For 12 crystals with the antifluorite structure, density and lattice parameter a were calculated with PET-MAD-S 1.6 using UPET. The results are given below. Mean atomic masses are derived from the formulas, not from the calculations.

```
crystal	density (g/cm³)	mean atomic mass (u)	a (Å)
In2Pb	7.3	145.6	7.3453
Hg2Ge	10.6	157.9	6.6807
Na2S	1.9	26.0	6.5095
Hf2Pd	11.7	154.5	6.3991
K2O	2.4	31.4	6.3653
Al2W	7.1	79.3	6.0492
Li2Se	2.9	31.0	5.9849
Zn2Si	5.2	52.9	5.8723
Al2Ru	5.1	51.7	5.8498
Cd2C	7.9	78.9	5.8293
Al2Cu	4.1	39.2	5.7617
Li2O	2.1	10.0	4.5723
```

The density ranges from 1.9 g/cm³ for Na2S to 11.7 g/cm³ for Hf2Pd. A higher density mostly goes with a higher mean atomic mass in this table. The tendency does not hold for Hf2Pd compared with Hg2Ge. With density values of 11.7 g/cm³ and 10.6 g/cm³, their mean atomic masses are 154.5 u and 157.9 u, so the mean atomic mass of Hf2Pd is lower. Density is mean atomic mass over volume per atom. For Hg2Ge the volume per atom is 24.848 Å³, for Hf2Pd it is 21.836 Å³. That gap is large enough that Hg2Ge is less dense despite its heavier atoms.